**Crystals that contain silicon: mean nearest-neighbour distance and density**

We compute the mean nearest-neighbour distance and density of 11 crystals that contain silicon with PET-MAD-S 1.6, using UPET 0.3.1, and collect the results in the table. We derive the mean atomic mass from the formula, not from the calculations.

| crystal | mean nearest-neighbour distance (Å) | density (g/cm³) | mean atomic mass (u) |
|---|---|---|---|
| W2Si3Ge (P4mm) | 2.5973 | 10.553 | 87.4 |
| TiTaSi2 (Pmm2) | 2.5898 | 7.769 | 71.2 |
| Pd6SiGe2 (P-62m) | 2.5026 | 10.197 | 90.2 |
| Zr2SiC (Pmm2) | 2.4714 | 5.459 | 55.6 |
| Li3Os4Si3 (C2/m) | 2.4181 | 11.852 | 86.6 |
| Si4Ge3Sn (R3m) | 2.4067 | 4.087 | 56.1 |
| Si5Ge (Pmma) | 2.3605 | 2.868 | 35.5 |
| Ni5Pt2IrSi8 (Pm) | 2.3008 | 8.764 | 68.8 |
| Si3SnC4 (P3m1) | 1.9072 | 4.430 | 31.4 |
| Hf3Si3N8 (P-6) | 1.8244 | 6.478 | 52.3 |
| Si3GeO8 (P2/m) | 1.7857 | 4.827 | 23.7 |

Where the mean atomic mass is higher, the mean nearest-neighbour distance is usually larger too. An exception is Ni5Pt2IrSi8, whose mean atomic mass of 68.8 u is higher than that of Zr2SiC (55.6 u), while its mean nearest-neighbour distance, 2.3008 Å, is smaller than that of Zr2SiC, 2.4714 Å. The mean nearest-neighbour distance ranges from 1.7857 Å for Si3GeO8 to 2.5973 Å for W2Si3Ge.